## Crystals with the zinc-blende structure: mean nearest-neighbour distance and elastic constant C12

Ran 16 crystals with the zinc-blende structure in UPET with PET-OMat-S. The table lists the resulting mean nearest-neighbour distance and elastic constant C12.

```json
[
  {"crystal": "GeSn", "mean nearest-neighbour distance (Å)": 2.6907, "C12 (GPa)": 31.29},
  {"crystal": "CdSe", "mean nearest-neighbour distance (Å)": 2.6879, "C12 (GPa)": 38.42},
  {"crystal": "InP", "mean nearest-neighbour distance (Å)": 2.5805, "C12 (GPa)": 44.82},
  {"crystal": "GaAs", "mean nearest-neighbour distance (Å)": 2.4922, "C12 (GPa)": 40.85},
  {"crystal": "BeTe", "mean nearest-neighbour distance (Å)": 2.4539, "C12 (GPa)": 36.44},
  {"crystal": "ZnS", "mean nearest-neighbour distance (Å)": 2.3588, "C12 (GPa)": 55.72},
  {"crystal": "CuCl", "mean nearest-neighbour distance (Å)": 2.3397, "C12 (GPa)": 48.30},
  {"crystal": "BeSe", "mean nearest-neighbour distance (Å)": 2.2428, "C12 (GPa)": 48.32},
  {"crystal": "ZrC", "mean nearest-neighbour distance (Å)": 2.2054, "C12 (GPa)": 116.31},
  {"crystal": "SnC", "mean nearest-neighbour distance (Å)": 2.2006, "C12 (GPa)": 78.88},
  {"crystal": "ScN", "mean nearest-neighbour distance (Å)": 2.1199, "C12 (GPa)": 120.05},
  {"crystal": "CuF", "mean nearest-neighbour distance (Å)": 2.1012, "C12 (GPa)": 68.25},
  {"crystal": "BAs", "mean nearest-neighbour distance (Å)": 2.0863, "C12 (GPa)": 62.65},
  {"crystal": "WC", "mean nearest-neighbour distance (Å)": 2.0356, "C12 (GPa)": 248.65},
  {"crystal": "MgO", "mean nearest-neighbour distance (Å)": 1.9985, "C12 (GPa)": 94.85},
  {"crystal": "GaN", "mean nearest-neighbour distance (Å)": 1.9693, "C12 (GPa)": 121.84}
]
```

Where the elastic constant C12 is higher, the mean nearest-neighbour distance is mostly smaller. Not all pairs follow. For ZrC, elastic constant C12 is 116.31 GPa and mean nearest-neighbour distance is 2.2054 Å. For BAs, elastic constant C12 is 62.65 GPa and mean nearest-neighbour distance is 2.0863 Å. So the higher elastic constant C12 comes with the larger mean nearest-neighbour distance here. For elastic constant C12, WC is at the top with 248.65 GPa and GeSn at the bottom with 31.29 GPa. The 3 crystals that contain carbon average 147.95 GPa in elastic constant C12. The others average 62.45 GPa.